Calculated work function and surface energy for films with (110) faces that contain nitrogen

The table below lists the work function and surface energy of 11 films with (110) faces that contain nitrogen, which I calculated with PBEsol in Quantum ESPRESSO.

| crystal | crystal structure | film | work function (eV) | surface energy (J/m²) |
|---|---|---|---|---|
| ZrN(110) | rock salt | 11.3 Å | 2.852 | 2.899 |
| Ta3Mo3N4(110) | P4mm | 4.3 Å | 3.637 | 2.208 |
| Nb5CN4(110) | I4/m | 19.7 Å | 3.304 | 1.812 |
| CaLi4N2(110) | I4_1/amd | 6.6 Å | 3.326 | 1.644 |
| ZrHfN2(110) | P4/mmm | 11.3 Å | 2.372 | 1.638 |
| ZrTiN2(110) | P4/mmm | 6.6 Å | 2.513 | 1.478 |
| Ti3Nb2N5(110) | I4/mmm | 4.3 Å | 3.083 | 1.448 |
| ZrAlMoN3(110) | I4mm | 4.3 Å | 3.169 | 1.393 |
| BaLi4N2(110) | I4_1/amd | 4.1 Å | 2.856 | 1.237 |
| YScN2(110) | P4/mmm | 9.4 Å | 3.175 | 1.032 |
| SrCu2N2(110) | P2/m | 7.5 Å | 3.513 | 0.339 |

I find the highest surface energy for ZrN(110), 2.899 J/m², and the lowest surface energy for SrCu2N2(110), 0.339 J/m². Within this table, the surface energy does not follow the work function in either direction. ZrN(110) and BaLi4N2(110) differ little in work function (2.852 eV versus 2.856 eV) and clearly in surface energy (2.899 J/m² versus 1.237 J/m²).